Volume per atom and formation energy across crystals that contain germanium

We ran PBEsol in the unnamed plane-wave code on 10 crystals that contain germanium. What came out is the volume per atom and formation energy you see in the table.

| crystal | volume per atom (Å³) | formation energy (eV/atom) |
|---|---|---|
| GeSn2As4 (P2_1/m) | 29.62 | 0.19 |
| Pt4GeS5 (R-3m) | 15.80 | -0.10 |
| Ge5Sn2Pb3 (C2) | 30.38 | 0.19 |
| ThCo2Ge2 (P4/nmm) | 15.95 | -0.66 |
| Ru8SiGe7 (R3) | 13.94 | -0.36 |
| ScZrGa2Ge2 (Amm2) | 17.42 | -0.63 |
| Hf2GeSnC2 (Imm2) | 18.75 | 0.12 |
| Ge3As4 (P31c) | 24.32 | 0.13 |
| TiTaGe2 (P4mm) | 16.15 | -0.37 |
| Ge2Sn3C (Cm) | 23.87 | 0.44 |

Now compare the formation energy with the volume per atom. A higher formation energy mostly comes with a larger volume per atom. But look at Pt4GeS5 and ScZrGa2Ge2. Pt4GeS5 has the higher formation energy, -0.10 eV/atom against -0.63 eV/atom. Yet its volume per atom is smaller: 15.80 Å³ against 17.42 Å³. Another exception is Ru8SiGe7 and ThCo2Ge2. Of the two, Ru8SiGe7 has the higher formation energy, -0.36 eV/atom to -0.66 eV/atom. Yet the volume per atom of Ru8SiGe7 is smaller, 13.94 Å³ to 15.95 Å³. The formation energy runs from -0.66 eV/atom for ThCo2Ge2 up to 0.44 eV/atom for Ge2Sn3C.